The table lists the density of states near the Fermi level and change in volume per atom of 7 point defects in crystals that contain oxygen. All values were calculated with LAK in VASP.

```
crystal,crystal structure,defect,DOS within 0.4 eV of the Fermi level (states/eV per atom),change in volume (%)
CdO,rock salt,25% In,0.114,2.192
IrRuO4,Cmmm,"N-doped, −1.5% biaxial strain in the (100) plane, cell of 24 atoms",0.437,-0.009
Ba2LaTaCu2O8,P4/mmm,"In-doped, cell of 28 atoms",0.104,3.075
Ti2O,CdI2 type,25% V,0.568,-3.376
NbO,Pm-3m,8.33% Sb,0.329,2.266
IrO2,rutile,12.5% C,0.441,1.779
Ba2HfRuO6,Fm-3m,16.7% N,0.098,2.119
```

Sorting by change in volume per atom roughly sorts by density of states near the Fermi level in the opposite direction. The match is not exact. NbO with 8.33% Sb has a larger change in volume per atom than Ba2HfRuO6 with 16.7% N, at 2.266 % against 2.119 %. Yet its density of states near the Fermi level is higher, at 0.329 states/eV per atom against 0.098 states/eV per atom.